## Band gap, effective electron mass and effective hole mass of selected crystals of four elements

The table lists the band gap, effective electron mass and effective hole mass of 7 crystals of four elements, calculated at the TPSS level with VASP 6.6.1. The crystal structures were relaxed beforehand with r2SCAN. Values of the mean atomic mass follow from the formula of each crystal and are not calculation results.

```
crystal            mean atomic mass (u)  band gap (eV)  electron mass (mₑ)  hole mass (mₑ)
GeSn2Te2Se (P3m1)                107.37           0.36                 0.4           0.298
TiAl2PbO6 (R32)                   40.50           0.82                 1.8           1.579
ZnCd5Se3S3 (P3m1)                 80.04           0.90                 0.1           0.289
Mg6Te4SeS (P3)                    63.94           2.28                 0.2           0.518
KYHf2O6 (P4/mmm)                  58.10           3.22                 0.5           1.554
ZrHfSi2O8 (P2)                    37.82           3.44                 1.0           1.421
Li14P2N6O3 (P-3)                  11.65           3.91                 0.6           2.346
```

A higher mean atomic mass is, for the most part, accompanied by a smaller band gap. A counterexample is given by Mg6Te4SeS and TiAl2PbO6. With a mean atomic mass of 63.94 u, Mg6Te4SeS exceeds TiAl2PbO6 (40.50 u) in this respect, but its band gap, 2.28 eV, is larger than the 0.82 eV found for TiAl2PbO6.